For 7 crystals of space group P4mm that contain nitrogen, the table lists the lattice parameter a, density and formation energy as computed with PET-OMat-S. I ran all calculations in UPET.

<table>
<tr><th>crystal</th><th>a (Å)</th><th>density (g/cm³)</th><th>formation energy (eV/atom)</th></tr>
<tr><td>Hf2TiMoN4</td><td>3.140</td><td>10.6</td><td>-1.404</td></tr>
<tr><td>Y2ScInN4</td><td>3.393</td><td>6.0</td><td>-1.277</td></tr>
<tr><td>HfTaNb2N4</td><td>3.113</td><td>11.2</td><td>-1.175</td></tr>
<tr><td>ZrTaNb2N4</td><td>3.123</td><td>9.5</td><td>-1.166</td></tr>
<tr><td>TiTaNb2N4</td><td>3.070</td><td>9.2</td><td>-1.162</td></tr>
<tr><td>Hf2MoSiN4</td><td>3.122</td><td>10.2</td><td>-0.910</td></tr>
<tr><td>TiRu2MoN2</td><td>3.038</td><td>8.6</td><td>0.117</td></tr>
</table>

Across the table, the formation energy and the lattice parameter a broadly move in opposite directions. An exception is found for Y2ScInN4 and Hf2TiMoN4: the formation energy of Y2ScInN4 is higher (-1.277 eV/atom against -1.404 eV/atom), yet its lattice parameter a is larger (3.393 Å against 3.140 Å). Y2ScInN4 shows the largest lattice parameter a in the table, 3.393 Å, while TiRu2MoN2 shows the smallest, 3.038 Å. The series TiTaNb2N4 3.070 Å, ZrTaNb2N4 3.123 Å, HfTaNb2N4 3.113 Å shows a lattice parameter a that changes direction along the group. The mean lattice parameter a is 3.083 Å for the 3 crystals that contain titanium and 3.188 Å for those that do not.